I ran WC calculations in FLEUR for 8 crystals of space group I-4m2 that contain phosphorus, and the table gives the band gaps that came out of them. The geometries were fixed in advance by a relaxation with PBE, and these calculations used them as they were. The mean atomic mass is not a result of the calculations. It follows from the formula.

```
crystal  band gap (eV)  mean atomic mass (u)
Al3AsP2           1.39                  36.3
Al2TlP3           0.94                  58.5
Ga3AsP2           0.93                  57.7
InP               0.27                  72.9
Ga2TlP3           0.23                  72.8
In3Sb2P           0.00                 103.2
In2TlP3           0.00                  87.8
In3AsP2           0.00                  80.2
```

For Al3AsP2 1.39 eV, Ga3AsP2 0.93 eV, In3AsP2 0.00 eV, where one element is replaced by the next heavier member of its group, the band gap goes down every time. As a tendency, the band gap falls as the mean atomic mass rises in this table.

The tendency does not hold for Al2TlP3 and Ga3AsP2. The mean atomic mass of Al2TlP3 is 58.5 u and that of Ga3AsP2 is 57.7 u, but the band gap of Al2TlP3, 0.94 eV, is larger than the 0.93 eV of Ga3AsP2. Averaged over the 4 crystals that contain indium, the band gap is 0.07 eV, compared with 0.87 eV for the remaining crystals.